**Films that contain titanium: density of states near the Fermi level and work function**

Logged here are 7 films that contain titanium with their density of states near the Fermi level and work function, computed at the PBE level using SIESTA 5.4.2. These runs used structures relaxed previously with PBEsol.

```
crystal        crystal structure    film  DOS within 0.2 eV of the Fermi level (states/eV per atom)  work function (eV)
TiReSi(10-10)              P-62m  13.7 Å                                                      0.567                 4.3
TiMoN(110)                I4_1md   5.9 Å                                                      0.957                 3.1
TiNbO4(010)                 Pnc2   7.0 Å                                                      0.420                 4.5
TiWPC(11-20)                 R3m   6.3 Å                                                      0.698                 4.0
TiAl2(001)              I4_1/amd  12.1 Å                                                      0.472                 4.0
ZrTiSi4(110)                F222   8.5 Å                                                      0.598                 3.7
MgTi(110)              CsCl type  14.1 Å                                                      1.362                 3.0
```

There is a general tendency in the table for a larger work function to go with a lower density of states near the Fermi level, although it does not hold for every pair. TiReSi(10-10) goes against this: its work function is larger than that of TiAl2(001) (4.3 eV against 4.0 eV), yet its density of states near the Fermi level is higher (0.567 states/eV per atom against 0.472 states/eV per atom). Density of states near the Fermi level runs from 0.420 states/eV per atom for TiNbO4(010) up to 1.362 states/eV per atom for MgTi(110).